Calculated mean nearest-neighbour distance, formation energy and elastic constant C13 of crystals of space group R-3m

This table collects calculated mean nearest-neighbour distance, formation energy and elastic constant C13 for 14 crystals of space group R-3m. All values come from PET-OMat-S calculations carried out in UPET 0.3.1.

| crystal | mean nearest-neighbour distance (Å) | formation energy (eV/atom) | C13 (GPa) |
|---|---|---|---|
| Ac4CdHgGe2 | 3.44 | −0.47 | 34 |
| Pb5TeS4 | 3.04 | −0.51 | 36 |
| CdNiTe2 | 2.76 | −0.16 | 44 |
| LaTaP2Cl2 | 2.61 | −0.75 | 48 |
| TiMoSi2 | 2.51 | −0.14 | 114 |
| Co2Ni2Pt | 2.48 | 0.04 | 97 |
| Mn2GaInNi4 | 2.48 | −0.20 | 85 |
| CoNi3 | 2.47 | 0.00 | 104 |
| Al2Co3Cu3 | 2.43 | −0.12 | 74 |
| CoNiSi2Ge2 | 2.37 | −0.28 | 116 |
| Ta4Nb3C7 | 2.23 | −0.59 | 212 |
| ScAl2InN4 | 2.14 | −0.95 | 74 |
| V5C2N3 | 2.06 | −0.81 | 190 |
| MgZn3C4N8 | 1.48 | −0.24 | 67 |

The formation energy is highest for Co2Ni2Pt and lowest for ScAl2InN4, the two values being 0.04 eV/atom and −0.95 eV/atom. The mean nearest-neighbour distance and the formation energy show no clear relation in this table. Splitting the table gives a mean formation energy of −0.09 eV/atom for the 4 crystals that contain cobalt and of −0.48 eV/atom for all others.